This table collects calculated lattice parameter c and mean nearest-neighbour distance for 14 crystals of the NiAs type, obtained with PBE+D3(BJ) in VASP.

```
crystal	c (Å)	mean nearest-neighbour distance (Å)
AuSe	5.73	2.759
InS	7.03	2.819
InTe	7.62	3.108
HgS	6.65	2.775
AlAs	5.94	2.614
LuTe	7.67	3.002
LuS	6.76	2.692
ZnSe	6.10	2.654
SiC	4.71	2.020
HgSe	6.93	2.881
InSe	7.26	2.934
BiTe	8.66	3.217
CdTe	7.06	3.025
GaS	6.45	2.619
```

Where the lattice parameter c is larger, the mean nearest-neighbour distance is usually larger too. Against this tendency, GaS combines a larger lattice parameter c than AuSe (6.45 Å against 5.73 Å) with a mean nearest-neighbour distance that is smaller (2.619 Å against 2.759 Å). Replacing one element by the next in its group raises the mean nearest-neighbour distance at each step: InS 2.819 Å, InSe 2.934 Å, InTe 3.108 Å. Of all entries, BiTe has the largest mean nearest-neighbour distance, 3.217 Å, and SiC the smallest, 2.020 Å.